## Band gaps of crystals that contain aluminium

We calculate the band gaps of 15 crystals that contain aluminium. We use PBE and run the calculations in SIESTA. The table below shows the results. All structures are first relaxed with PBEsol. Only then do we compute the values. The column of mean atomic mass needs no calculation. The formula determines it.

| crystal | structure | band gap (eV) | mean atomic mass (u) |
|---|---|---|---|
| LiAlO2 | R-3m | 6.420 | 16.5 |
| AlPt | CsCl type | 0.000 | 111.0 |
| Y2ScAlGaN5 | Cm | 0.989 | 39.0 |
| Ti4AlN3 | P6_3/mmc | 0.000 | 32.6 |
| Ba2VAlO6 | Pmm2 | 0.522 | 44.9 |
| Ta2Al12WMo | Pmmm | 0.000 | 60.3 |
| Al3CoRh4 | P3m1 | 0.000 | 68.9 |
| YAl3Ga2N6 | P3m1 | 0.582 | 32.8 |
| MnAlFe2 | Heusler | 0.000 | 48.4 |
| Sc3AlN4 | P-6m2 | 0.960 | 27.2 |
| AlGa3Ir4 | Im-3m | 0.000 | 125.6 |
| Al5SbAs4 | R3m | 0.653 | 55.6 |
| Ta3Al2Si2C3 | R3m | 0.000 | 68.9 |
| ScAlInN3 | P3m1 | 1.677 | 38.1 |
| ZnAl4CdO8 | F-43m | 3.338 | 29.6 |

The 3 crystals that contain oxygen have a mean band gap of 3.427 eV. The others have a mean of 0.405 eV. The mean atomic mass and the band gap tend to move in opposite directions. A higher mean atomic mass usually goes with a smaller band gap. Ti4AlN3 has a mean atomic mass of 32.6 u and a band gap of 0.000 eV. Al5SbAs4 has a higher mean atomic mass, 55.6 u. Its band gap, 0.653 eV, is nonetheless larger. This pair goes against the trend. With PBE, band gaps usually come out smaller than measured values.